How crystals that contain indium compare: minimum direct gap, effective electron mass and effective hole mass

Below are calculated minimum direct gap, effective electron mass and effective hole mass for 8 crystals that contain indium. The calculations used WC and ran in SIESTA 5.4.2. Before these calculations, the structures had been relaxed with PBE. The mean atomic mass is not a calculated result. It follows directly from each formula.

```json
[
  {"crystal": "YSc2In2N5 (R3m)", "minimum direct gap (eV)": 1.70, "mean atomic mass (u)": 47.8, "electron mass (mₑ)": 0.53, "hole mass (mₑ)": 0.42},
  {"crystal": "Al2GaInN4 (Pm)", "minimum direct gap (eV)": 1.62, "mean atomic mass (u)": 36.8, "electron mass (mₑ)": 0.21, "hole mass (mₑ)": 0.53},
  {"crystal": "AlInCdO4 (R3m)", "minimum direct gap (eV)": 0.96, "mean atomic mass (u)": 45.5, "electron mass (mₑ)": 0.20, "hole mass (mₑ)": 2.89},
  {"crystal": "Ba2NbInO6 (P4/mmm)", "minimum direct gap (eV)": 1.34, "mean atomic mass (u)": 57.8, "electron mass (mₑ)": 0.43, "hole mass (mₑ)": 0.64},
  {"crystal": "ScGaIn2N4 (P3m1)", "minimum direct gap (eV)": 0.84, "mean atomic mass (u)": 50.0, "electron mass (mₑ)": 0.14, "hole mass (mₑ)": 0.63},
  {"crystal": "Al2In3As2P3 (R3m)", "minimum direct gap (eV)": 0.53, "mean atomic mass (u)": 64.1, "electron mass (mₑ)": 0.06, "hole mass (mₑ)": 0.15},
  {"crystal": "ScAl2InO6 (R3)", "minimum direct gap (eV)": 3.33, "mean atomic mass (u)": 31.0, "electron mass (mₑ)": 0.40, "hole mass (mₑ)": 2.14},
  {"crystal": "Al6InAs6P (Imm2)", "minimum direct gap (eV)": 1.25, "mean atomic mass (u)": 54.1, "electron mass (mₑ)": 0.37, "hole mass (mₑ)": 0.24}
]
```

There is a clear trend. A larger effective electron mass tends to come with a larger minimum direct gap. A few crystals may break it. Not every crystal fits. YSc2In2N5 has a larger effective electron mass than ScAl2InO6, 0.53 mₑ against 0.40 mₑ. Yet its minimum direct gap is smaller, 1.70 eV against 3.33 eV. The effective electron mass ranges from 0.06 mₑ for Al2In3As2P3 up to 0.53 mₑ for YSc2In2N5.